Calculated work function and density of states near the Fermi level of films with (001) faces

With VASP 6.6.1, the work function and density of states near the Fermi level were computed at the rev-vdW-DF2 level for 9 films with (001) faces, which are collected in the following table. Prior to these calculations, all structures were relaxed with PBEsol.

```
crystal       crystal structure                     film  work function (eV)  DOS within 0.2 eV of the Fermi level (states/eV per atom)
AgF(001)              rock salt                    7.3 Å                 5.6                                                        0.2
HfTa2C3(001)             I4/mmm                   20.2 Å                 3.8                                                        0.3
PtSn4(001)                 Ccce                   12.8 Å                 4.4                                                        0.5
TaW2(001)                  Fmmm                   13.5 Å                 5.0                                                        0.6
TaReW(001)                    –  14 Å, Re at the surface                 4.9                                                        0.6
CrB(001)                   Cmcm                    4.3 Å                 4.9                                                        0.8
Th2BiSb(001)                  –  13 Å, Bi at the surface                 3.9                                                        0.8
TiSi(001)                  Pnma                    5.0 Å                 4.5                                                        1.3
Hf2Au(001)               I4/mmm                    5.8 Å                 4.2                                                        1.9
```

The highest density of states near the Fermi level in the table is found for Hf2Au(001) (1.9 states/eV per atom), the lowest for AgF(001) (0.2 states/eV per atom). From these values, no systematic dependence of the density of states near the Fermi level on the work function can be identified.